**Computed transverse speed of sound, Poisson's ratio and formation energy for crystals that contain hafnium**

Listed below are the transverse speed of sound, Poisson's ratio and formation energy of 17 crystals that contain hafnium, as calculated with MACE-MPA-0 in MACE 0.3.16.

```
crystal,transverse speed of sound (km/s),Poisson's ratio,formation energy (eV/atom)
HfW3Si5 (Cm),3.3,0.2776,-0.264
Hf2VRu (P4/mmm),2.3,0.3059,-0.331
HfCd2Cu4SnS8 (Amm2),2.0,0.3566,-0.589
HfTaNb2C4 (C2/m),4.3,0.2472,-0.718
HfCoNiSi2 (P4_2/mmc),3.2,0.2865,-0.760
ZrHf3AsC3 (Pmmm),3.4,0.2353,-0.795
HfNbC2 (Imma),4.4,0.2347,-0.809
Hf3Cr2N5 (R-3m),3.0,0.3129,-1.254
ZrHf3C3O (Pmmm),3.8,0.2427,-1.456
Zr2HfTiNbN5 (Imm2),3.7,0.3171,-1.603
Hf4Ti4CN7 (Amm2),3.9,0.2592,-1.701
Hf2InTlO6 (Amm2),1.9,0.3023,-2.505
HfTiPb2O6 (Amm2),1.9,0.3706,-2.596
HfTi2SnO8 (P2),3.0,0.3651,-2.952
ZrHfTiSiO8 (Imm2),4.0,0.2924,-3.191
Sr2ZrHfO6 (P4mm),3.1,0.3118,-3.437
BaSr2Hf3O9 (Cmmm),3.6,0.2502,-3.523
```

A higher Poisson's ratio usually comes with a lower transverse speed of sound in this table, with some exceptions. Against this tendency, ZrHfTiSiO8 has a higher Poisson's ratio than ZrHf3AsC3 (0.2924 against 0.2353) but a higher transverse speed of sound (4.0 km/s against 3.4 km/s).

Similar Poisson's ratio (0.2353 for ZrHf3AsC3, 0.2347 for HfNbC2) goes here with a clearly different transverse speed of sound (3.4 km/s and 4.4 km/s). Of the entries, 3 contain niobium. Their mean transverse speed of sound is 4.1 km/s, while the remaining crystals average 3.0 km/s.